## Density and minimum direct gap of crystals of space group P-3m1

The density and minimum direct gap given here for 13 crystals of space group P-3m1 were obtained by calculation, with r2SCAN as the method and the unnamed code as the code.

```
crystal,density (g/cm³),minimum direct gap (eV)
BaSr2MgSi2O8,4.7,5.917
SiGeO4,2.4,4.745
Sr3ZrSn2O9,6.0,4.198
La2Al3BiO9,7.3,3.474
K3NaTe2O8,3.6,3.302
Li2SnN2,5.3,2.783
Hf3SnPb2O9,9.5,2.596
Ba2CaSn3O9,6.6,2.111
MgPb2SeS2,6.6,1.232
MgZn2N2,5.6,0.691
Cs2RbGe3I9,4.5,0.575
LaGa2N3,7.3,0.380
Ge3TeS2,5.2,0.221
```

No clear connection between the minimum direct gap and the density can be seen in these results. If the crystals that contain germanium are taken separately, their 3 values of density average 4.0 g/cm³, whereas the others average 6.2 g/cm³. Calculations of this kind do not show whether all of these crystals can be made, and some of them exist only on paper.